Table: gap between filled and empty levels and defect formation energy of point defects in crystals that contain scandium

For 12 point defects in crystals that contain scandium, the table lists gap between filled and empty levels and defect formation energy. These are calculated values, obtained with PBEsol in VASP.

```
crystal       crystal structure                                                                                         defect  gap between filled and empty levels (eV)  defect formation energy (eV)
ScSbTe2Se                     –                                                     Se-on-Sb antisite, sheet, cell of 35 atoms                                       0.0                           1.0
Sc3InN4                  I4/mmm                                              In-on-Sc antisite (site 2 of 2), cell of 32 atoms                                       0.6                           4.7
Sc3Ga2InN6                   Cm                                              In-on-Sc antisite (site 2 of 3), cell of 24 atoms                                       1.7                           4.7
Sc2InN3                    C2/m                                                      N vacancy (site 2 of 4), cell of 23 atoms                                       0.0                           2.6
Sc2GaN3                   P-3m1  N vacancy (next to 3 Ga and 3 Sc), −0.5% biaxial strain in the (0001) plane, cell of 23 atoms                                       0.0                           2.7
YSc2InN4                   Pmm2                       Ne interstitial, +2% biaxial strain in the (001) plane, cell of 33 atoms                                       0.8                           5.2
Sc5Al3N8                   Cmm2                                              Sc-on-Al antisite (site 1 of 2), cell of 32 atoms                                       0.3                          -1.5
ScInCu2O4                 P-3m1                                                      O vacancy (site 1 of 2), cell of 31 atoms                                       1.4                           4.0
Sc2Sb2Te3Se3                  –                                              Sb vacancy (3-fold site), sheet, cell of 19 atoms                                       0.0                           1.6
ScInO3                      R32                                                              Sc interstitial, cell of 41 atoms                                       0.0                           1.2
Y3Sc2InN6                  Pmm2                                                      N vacancy (site 4 of 6), cell of 23 atoms                                       0.0                           2.4
Sc2SO2                 P6_3/mmc                                                                    O vacancy, cell of 29 atoms                                       0.5                           5.9
```

The defect formation energy is highest for the O vacancy in Sc2SO2, at 5.9 eV, and lowest for the Sc-on-Al antisite in Sc5Al3N8, at -1.5 eV. If you compare two crystals, the one with the larger gap between filled and empty levels usually has the higher defect formation energy as well. Take the Sc-on-Al antisite in Sc5Al3N8 and the N vacancy in Sc2InN3, which do not fit: the gap between filled and empty levels of the Sc-on-Al antisite in Sc5Al3N8 is larger (0.3 eV, against 0.0 eV for the N vacancy in Sc2InN3), whilst its defect formation energy is lower (-1.5 eV, against 2.6 eV). The defect energies are for neutral defects, with atoms exchanged with the pure elements.